For 10 crystals of three elements, the shear modulus, elastic constant C13, elastic constant C12 and formation energy were calculated with SevenNet-0 in SevenNet. The values are collected in the following table.

| crystal | structure | shear modulus (GPa) | C13 (GPa) | C12 (GPa) | formation energy (eV/atom) |
|---|---|---|---|---|---|
| TiW3C2 | P6_3/mmc | 23.9 | 143.3 | 171 | 0.03 |
| ZrHfB2 | P4/mmm | 79.4 | 54.4 | 162 | -0.40 |
| ZrTaC | R3m | 52.3 | 146.9 | 144 | -0.64 |
| HfTi4N4 | I4/m | 114.7 | 139.6 | 140 | -1.66 |
| ScIn3O6 | R3 | 56.4 | 109.6 | 139 | -2.07 |
| In2CuAu3 | P4mm | 8.4 | 95.2 | 90 | -0.11 |
| Fe3CoNi2 | P4/mmm | 51.3 | 119.7 | 64 | -0.06 |
| CaCu2Se2 | P-3m1 | 13.0 | 43.4 | 48 | -0.84 |
| Mg4CdS5 | R3m | 20.7 | 34.1 | 39 | -1.26 |
| LaAl2Pb2 | P-3m1 | 12.8 | 32.0 | 34 | -0.15 |

The table shows a tendency for the elastic constant C13 to be higher in crystals whose elastic constant C12 is higher. The trend does not hold for ZrHfB2 and Fe3CoNi2. Although the elastic constant C12 of ZrHfB2 is higher, at 162 GPa compared with 64 GPa, its elastic constant C13 is lower: 54.4 GPa against 119.7 GPa.